## Crystals of space group Amm2: band gaps

For 8 crystals of space group Amm2 I ran LDA calculations in GPAW 26.7.0. The table gives the resulting band gaps. I relaxed all crystal structures with PBE+D3(BJ) before these calculations. The mean atomic mass column comes straight from the formula.

<table>
<tr><th>crystal</th><th>mean atomic mass (u)</th><th>band gap (eV)</th></tr>
<tr><td>AlB5N6</td><td>14</td><td>2.89</td></tr>
<tr><td>MgSn3O4</td><td>56</td><td>0.86</td></tr>
<tr><td>AlGa2B3P6</td><td>32</td><td>0.65</td></tr>
<tr><td>AlB5P6</td><td>22</td><td>0.42</td></tr>
<tr><td>BaZrTe6</td><td>124</td><td>0.00</td></tr>
<tr><td>Ga2PN</td><td>46</td><td>0.00</td></tr>
<tr><td>VAlAs2I2</td><td>80</td><td>0.00</td></tr>
<tr><td>ScVTe10</td><td>114</td><td>0.00</td></tr>
</table>

Averaged over the 3 crystals that contain boron, the band gap is 1.32 eV. For the others it is 0.17 eV. A higher mean atomic mass tends to go with a smaller band gap, though not in every case. MgSn3O4 and AlB5P6 go against this. MgSn3O4 has the higher mean atomic mass (56 u against 22 u), yet its band gap is larger: 0.86 eV against 0.42 eV.